**Crystals of space group P4/mmm that contain iridium: basal-plane product of resistivity and mean free path and maximum atomic spin moment**

Here are 6 crystals of space group P4/mmm that contain iridium, each with its basal-plane product of resistivity and mean free path and maximum atomic spin moment as calculated with PBEsol in VASP 6.6.1.

```
crystal   basal-plane product of resistivity and mean free path (×10⁻¹⁶ Ω m²)  max. spin moment of an atom (μB)
Al3Co2Ir                                                               15.163                               0.1
Ag2PtIr                                                                 4.915                               0.2
AgIr                                                                    4.073                               0.3
Co2IrRu                                                                 4.520                               0.8
Co3Ir                                                                   4.546                               1.7
Co2AgIr                                                                 6.199                               1.8
```

Sorting by maximum atomic spin moment leaves the basal-plane product of resistivity and mean free path scattered without a visible pattern. The basal-plane product of resistivity and mean free path is largest for Al3Co2Ir (15.163 ×10⁻¹⁶ Ω m²) and smallest for AgIr (4.073 ×10⁻¹⁶ Ω m²).